**Crystals of space group R-3m: band gaps**

The table lists band gaps for 12 crystals of space group R-3m, calculated with HSE03 in VASP 6.6.1. These calculations start from structures relaxed with r2SCAN. Atomic masses were taken from the formulas. They are not calculation output.

\begin{tabular}{lrr}
\hline
crystal & mean atomic mass (u) & band gap (eV) \\
\hline
SnPb4Te3S2 & 139.4 & 0.62 \\
CsLaSe2 & 107.4 & 2.74 \\
NaGaSe2 & 62.7 & 1.14 \\
CuBiF4 & 58.1 & 2.35 \\
Cs4Ni3HgF12 & 56.8 & 3.98 \\
Cs4MnNi3F12 & 49.5 & 4.75 \\
Sr3Tc2O8 & 45.0 & 0.00 \\
AlNi & 42.8 & 0.00 \\
CuAsF4 & 35.7 & 1.84 \\
Zr2AlB6 & 30.5 & 0.00 \\
CuPF4 & 28.4 & 1.42 \\
BP & 20.9 & 1.32 \\
\hline
\end{tabular}

Mean band gap: 3.82 eV for the 3 crystals that contain caesium, 0.97 eV for the rest. Sorting by mean atomic mass gives no recognisable pattern in band gap.

These calculations do not show whether every one of these crystals can be made. Some exist only on paper.